The table below lists the change in volume per atom and distance to the site's neighbours of 10 point defects in crystals that contain indium, calculated with PBEsol in VASP.

\begin{tabular}{lrrrr}
\hline
crystal & crystal structure & defect & change in volume (\%) & mean distance to neighbours (Å) \\
\hline
Al4InSb5 & R3m & S-doped, cell of 30 atoms & -1.599 & 2.51 \\
AlGaIn2As4 & R3m & 25\% Ge & -1.532 & 2.49 \\
InAs & zinc blende & 12.5\% Nb & -0.973 & 2.53 \\
Sc2InN3 & P-3m1 & Mg-doped, cell of 36 atoms & -0.948 & 2.28 \\
Al2GaIn3As6 & P3m1 & Mg-doped, cell of 36 atoms & -0.618 & 2.56 \\
AlInAsP & R3m & Si-doped, cell of 32 atoms & 0.442 & 2.50 \\
Al3In2As5 & R3m & 16.7\% Ge & 0.922 & 2.49 \\
Ga3InN4 & P3m1 & 16.7\% Ge & 1.626 & 1.96 \\
AlIn3Cu4O8 & P2/m & 25\% Zn & 1.975 & 1.93 \\
GaInO3 & C2/m & 8.33\% F & 2.748 & 1.95 \\
\hline
\end{tabular}

The upper end of the change in volume per atom range was 2.748 %, for GaInO3 with 8.33% F. The lower end was -1.599 %, for S-doped Al4InSb5. A larger distance to the site's neighbours mostly went together with a smaller change in volume per atom. Mg-doped Al2GaIn3As6 and AlGaIn2As4 with 25% Ge went against this trend. Mg-doped Al2GaIn3As6 had the larger distance to the site's neighbours of the two (2.56 Å against 2.49 Å), yet its change in volume per atom was larger: -0.618 % against -1.532 %. Comparing Si-doped AlInAsP with Mg-doped Sc2InN3 gave one more exception. For Si-doped AlInAsP, the distance to the site's neighbours was larger (2.50 Å as opposed to 2.28 Å), whereas the change in volume per atom was larger (0.442 % as opposed to -0.948 %).